# Computed net spin moments per atom for crystals that contain antimony

The table lists the net spin moments per atom of 8 crystals that contain antimony, calculated with RPBE in SIESTA 5.4.2. The geometries used here come from an earlier relaxation with PBEsol. The mean atomic mass column is derived from the formula, not from the calculations.

```
crystal    structure  net moment per atom (μB)  mean atomic mass (u)
BaMnSb2       I4/mmm                      0.00                   109
VNiSbO6           Cc                      0.22                    36
Y2AlFe2Sb       Amm2                      0.46                    73
Y2V2AlSb        Amm2                      0.64                    71
MnSnSbN         P3m1                      0.75                    77
MnSbO3           R3m                      0.80                    45
Y2Mn2AlSb       Amm2                      1.00                    73
Mn2Sb         P4/nmm                      1.75                    77
```

The net spin moment per atom and the mean atomic mass appear unrelated across these crystals. The largest net spin moment per atom in the table belongs to Mn2Sb, at 1.75 μB, and the smallest to BaMnSb2, at 0.00 μB.

A calculated result does not prove that a crystal can be made. Some of the crystals in this set exist only on paper.